Calculated net spin moment per atom, volume per atom and formation energy for crystals of space group Immm

Here we list net spin moment per atom, volume per atom and formation energy for 8 crystals of space group Immm. The calculations used PBE and were run in VASP.

```
crystal       net moment per atom (μB)  volume per atom (Å³)  formation energy (eV/atom)
Sc5Ni4Si2P4                       0.04                  14.8                       -0.98
Hf3Ni4Si2Ge2                      0.00                  14.5                       -0.78
Ta2CrN3                           0.45                  10.3                       -0.74
Sr3Ni6As4P2                       0.00                  17.5                       -0.71
Hf3Ni4Ge4                         0.00                  15.0                       -0.66
Y3Ni4Ge2Sn2                       0.00                  18.4                       -0.62
Sr3Ga6Co2                         0.00                  22.3                       -0.34
Y3NiB4                            0.00                  15.6                       -0.20
```

In most cases, the volume per atom is larger where the formation energy is higher. This is a tendency, not a rule. One exception is Ta2CrN3. It has a higher formation energy than Sc5Ni4Si2P4 (-0.74 eV/atom against -0.98 eV/atom), but its volume per atom is smaller (10.3 Å³ against 14.8 Å³). Y3NiB4 and Y3Ni4Ge2Sn2 are another exception. Y3NiB4 has the higher formation energy (-0.20 eV/atom against -0.62 eV/atom), but its volume per atom is smaller: 15.6 Å³ against 18.4 Å³. Y3NiB4 has the highest formation energy in the table, -0.20 eV/atom. Sc5Ni4Si2P4 has the lowest formation energy, -0.98 eV/atom.